Below are calculated values of the effective electron mass and band gap for 7 crystals that contain chlorine. The method is PBEsol, and the program is PySCF 2.15.1. The geometry of each crystal was relaxed beforehand, using r2SCAN. The mean atomic mass is not a result of the calculations. It follows from the formula.

```
crystal                     electron mass (mₑ)  mean atomic mass (u)  band gap (eV)
Ba2TlPCl2 (P-6m2)                          0.3                    97          0.642
AgCl (rock salt)                           0.3                    72          0.650
CsGeCl3 (cubic perovskite)                 0.1                    62          0.731
CsPbBrCl2 (P4/mmm)                         0.2                    98          1.457
K2SnCl6 (Fm-3m)                            0.4                    46          2.318
Cs2SnCl6 (Fm-3m)                           0.6                    66          2.622
PbCl2 (Pnma)                               1.0                    93          3.663
```

At the top of the range in effective electron mass stands PbCl2, with 1.0 mₑ. At the bottom stands CsGeCl3, with 0.1 mₑ. In most cases, a larger effective electron mass goes with a larger band gap. Ba2TlPCl2 does not fit the pattern when set beside CsGeCl3. Its effective electron mass is larger (0.3 mₑ against 0.1 mₑ). Its band gap is smaller (0.642 eV against 0.731 eV).